Crystals of space group Pmm2: density, longitudinal speed of sound and transverse speed of sound

We look at the density, longitudinal speed of sound and transverse speed of sound of 11 crystals of space group Pmm2. The numbers are calculated, not measured. The method is r2SCAN, and the program is GPAW. Mean atomic mass needs no calculation of the crystal. The formula fixes it.

| crystal | mean atomic mass (u) | density (g/cm³) | longitudinal speed of sound (km/s) | transverse speed of sound (km/s) |
|---|---|---|---|---|
| Cd2Hg2SeS3 | 100.14 | 6.24 | 3.52 | 1.56 |
| ZnHgTeSe | 118.14 | 6.82 | 3.32 | 1.65 |
| ZnCdHg2SeS3 | 94.27 | 6.28 | 3.66 | 1.69 |
| ZnHgSeS | 94.25 | 6.46 | 3.73 | 1.80 |
| Zn2Hg2SeS3 | 88.39 | 6.27 | 3.87 | 1.87 |
| ZnCdTeSe | 96.09 | 5.61 | 3.71 | 1.88 |
| ZnCdSeS | 72.21 | 5.03 | 4.32 | 2.13 |
| AlGaSbAs | 73.35 | 4.71 | 4.95 | 2.87 |
| AlGaSbP | 62.36 | 4.22 | 5.44 | 3.14 |
| SiGe | 50.36 | 3.90 | 6.56 | 4.00 |
| Si11Ge | 31.80 | 2.59 | 8.45 | 5.11 |

Si11Ge has the highest transverse speed of sound here, 5.11 km/s. Cd2Hg2SeS3 has the lowest, 1.56 km/s. Crystals with a higher transverse speed of sound mostly have a higher longitudinal speed of sound as well. This is a tendency, not a strict rule.

ZnHgTeSe and Cd2Hg2SeS3 do not fit the tendency. ZnHgTeSe has a higher transverse speed of sound (1.65 km/s, against 1.56 km/s for Cd2Hg2SeS3). Its longitudinal speed of sound is lower all the same (3.32 km/s, against 3.52 km/s). Consider the 7 crystals that contain selenium. Their transverse speed of sound averages 1.80 km/s. For all other crystals, the average is 3.78 km/s.